Using VASP with r2SCAN, net spin moments per atom were computed for 11 crystals that contain magnesium, and these values make up the table below. The crystal structures used here had previously been relaxed with PBE+U. Mean atomic masses need no calculation of this kind, since they follow from the formula.

| crystal | net moment per atom (μB) | mean atomic mass (u) |
|---|---|---|
| MgCoSiO4 (Pnma) | 0.00 | 25.0 |
| Mg2Ni2OF6 (Fd-3m) | 0.00 | 26.9 |
| Sr3MgV2O9 (P-3m1) | 0.00 | 35.5 |
| MgV2F10 (C2/m) | 0.00 | 24.3 |
| Na2MgFeF7 (Imma) | 0.46 | 23.6 |
| Sr2MgCr2O7 (P-42_1m) | 0.33 | 34.6 |
| Mg2NiF6 (P4_2/mnm) | 0.22 | 24.6 |
| MgMnCr4O8 (I-4m2) | 0.36 | 29.7 |
| MgMn2O4 (Fddd) | 0.00 | 28.3 |
| MgVGeO5 (P-1) | 0.12 | 28.5 |
| Mg2VCr2O8 (Cmce) | 0.38 | 25.5 |

Similar mean atomic mass does not guarantee similar net spin moment per atom, as MgCoSiO4 (25.0 u, 0.00 μB) and Mg2NiF6 (24.6 u, 0.22 μB) show. If the crystals are sorted by mean atomic mass, the net spin moment per atom column does not follow in any clear way.